The following data cover 7 crystals of space group Pmn2_1. For each crystal they give the lattice parameter b, lattice parameter a and band gap, calculated with RPBE in SIESTA.

\begin{tabular}{lrrr}
\hline
crystal & b (Å) & a (Å) & band gap (eV) \\
\hline
TaVO5 & 4.045 & 3.7680 & 1.71 \\
WSnO5 & 3.917 & 3.8217 & 1.17 \\
TiWO5 & 4.007 & 3.8239 & 1.35 \\
TaNbO5 & 3.990 & 3.8694 & 2.16 \\
HfWO5 & 3.979 & 3.8748 & 1.04 \\
InNi2Sb & 6.212 & 3.9221 & 0.00 \\
ZrNiGe2 & 6.170 & 4.0140 & 0.00 \\
\hline
\end{tabular}

In most cases, a larger band gap goes with a smaller lattice parameter a. The trend does not hold for TaNbO5 relative to WSnO5. The band gap is larger for TaNbO5 (2.16 eV) than for WSnO5 (1.17 eV). The lattice parameter a of TaNbO5 (3.8694 Å) is nonetheless larger than that of WSnO5 (3.8217 Å). ZrNiGe2 shows the largest lattice parameter a in the table, with 4.0140 Å. TaVO5 lies at the other end, with 3.7680 Å.